The values in the table are computed ones: the effective electron mass and band gap of 12 crystals of space group P3m1 that contain selenium, from LAK runs in VASP. The crystal structures were relaxed beforehand with r2SCAN, a different method from the one used for these values. We list the mean atomic mass as well, but it is fixed by the formula and not computed in these runs.

```
crystal     electron mass (mₑ)  mean atomic mass (u)  band gap (eV)
MgCd7Se8                  0.14                 90.18            1.6
Mg3Zn3SeS5                0.26                 42.36            2.8
Cd6SeS5                   0.17                 76.14            1.6
Zn2SeS                    0.19                 60.45            2.5
Zn6SeS5                   0.21                 52.63            2.7
CdHgSeS                   0.06                106.01            0.5
Zn2Cd4Se5S                0.14                 83.94            1.5
Ge2SnTe2Se                0.22                 99.69            0.6
Cd7HgSe8                  0.10                101.20            0.9
ZnHgTeSe                  0.04                118.14            0.3
NaLiSe2                   0.38                 46.97            1.0
ZnCd7Se8                  0.13                 92.75            1.5
```

The largest effective electron mass belongs to NaLiSe2 (0.38 mₑ), the smallest effective electron mass to ZnHgTeSe (0.04 mₑ). A smaller effective electron mass is usually found in the crystals with a higher mean atomic mass, although not in every case. An example that breaks the trend is Ge2SnTe2Se, which has a higher mean atomic mass than Cd6SeS5 (99.69 u and 76.14 u) but an effective electron mass that is larger (0.22 mₑ and 0.17 mₑ).